This table collects calculated Fermi velocity, lattice parameter a and density of states near the Fermi level for 11 crystals of the CsCl type. The calculations used LDA and were carried out in GPAW 26.7.0. The mean atomic mass is not a calculated result but follows directly from the formula.

| crystal | mean Fermi velocity (×10⁵ m/s) | mean atomic mass (u) | a (Å) | DOS within 0.2 eV of the Fermi level (states/eV per atom) |
|---|---|---|---|---|
| TiMo | 4.440 | 71.9 | 3.098 | 1.6 |
| LiPb | 14.451 | 107.1 | 3.465 | 0.3 |
| CoMo | 2.716 | 77.4 | 2.930 | 2.0 |
| PtRu | 4.165 | 148.1 | 3.051 | 1.3 |
| BaHg | 7.114 | 169.0 | 4.040 | 0.7 |
| TlHg | 12.119 | 202.5 | 3.681 | 0.5 |
| MnSi | 4.289 | 41.5 | 2.753 | 0.9 |
| GaSb | 12.789 | 95.7 | 3.508 | 0.5 |
| CdAg | 14.784 | 110.1 | 3.259 | 0.2 |
| LuRu | 4.925 | 138.0 | 3.252 | 1.0 |
| WSi | 4.703 | 106.0 | 3.014 | 1.1 |

The largest and smallest values of lattice parameter a are found for BaHg (4.040 Å) and MnSi (2.753 Å) respectively. There is a positive tendency: where the lattice parameter a is larger, the Fermi velocity is usually higher. BaHg is an exception to this: its lattice parameter a is larger than that of CdAg (4.040 Å against 3.259 Å), yet its Fermi velocity is lower (7.114 ×10⁵ m/s against 14.784 ×10⁵ m/s). With lattice parameter a values of 3.259 Å and 3.252 Å, CdAg and LuRu are close in lattice parameter a. Their Fermi velocity values, 14.784 ×10⁵ m/s and 4.925 ×10⁵ m/s, are not.